### Minimum direct gap, density and volume per atom for a set of crystals of two elements

Below, 8 crystals of two elements are compared by their minimum direct gap, density and volume per atom. Every entry is a calculated result, obtained with PBE in VASP 6.6.1.

| crystal | structure | minimum direct gap (eV) | density (g/cm³) | volume per atom (Å³) |
|---|---|---|---|---|
| BeH2 | P3_121 | 6.2 | 0.786 | 7.8 |
| AlCl3 | ReO3 type | 1.4 | 2.150 | 25.7 |
| ZrO2 | P3_121 | 4.7 | 2.660 | 25.6 |
| LaF3 | ReO3 type | 6.9 | 3.165 | 25.7 |
| CaO | rock salt | 4.0 | 3.287 | 14.2 |
| Sc2O3 | C2/m | 4.4 | 3.455 | 13.3 |
| Nb2O5 | Pmmn | 2.9 | 4.408 | 14.3 |
| Sn3N4 | P31c | 0.2 | 5.614 | 17.4 |

The volume per atom hardly separates AlCl3 (25.7 Å³) from ZrO2 (25.6 Å³). The minimum direct gap does, with 1.4 eV against 4.7 eV. The volume per atom and the minimum direct gap appear to vary independently of each other within this set.